We calculated Young's modulus, Poisson's ratio and transverse speed of sound for 9 crystals of two elements with AM05, using VASP 6.6.1, and put the results in the table below.

| crystal | structure | Young's modulus (GPa) | Poisson's ratio | transverse speed of sound (km/s) |
|---|---|---|---|---|
| NaBr | NiAs type | 22.78 | 0.289 | 1.692 |
| CdS | zinc blende | 50.93 | 0.355 | 1.983 |
| MnPt3 | Cu3Au type | 291.42 | 0.310 | 2.456 |
| HgSe | zinc blende | 41.55 | 0.358 | 1.383 |
| HfOs | CsCl type | 325.93 | 0.279 | 2.630 |
| HgTe | zinc blende | 38.69 | 0.334 | 1.365 |
| ScN | rock salt | 393.46 | 0.190 | 6.145 |
| NaPt2 | cubic Laves | 197.23 | 0.266 | 2.433 |
| In2Ir | P4/mmm | 124.90 | 0.314 | 2.015 |

The highest transverse speed of sound in the table belongs to ScN, at 6.145 km/s, and the lowest to HgTe, at 1.365 km/s. In most cases, a crystal with a higher transverse speed of sound also has a higher Young's modulus. NaBr and HgSe don't follow the trend. The transverse speed of sound of NaBr is 1.692 km/s, that of HgSe 1.383 km/s, yet NaBr has the lower Young's modulus: 22.78 GPa against 41.55 GPa.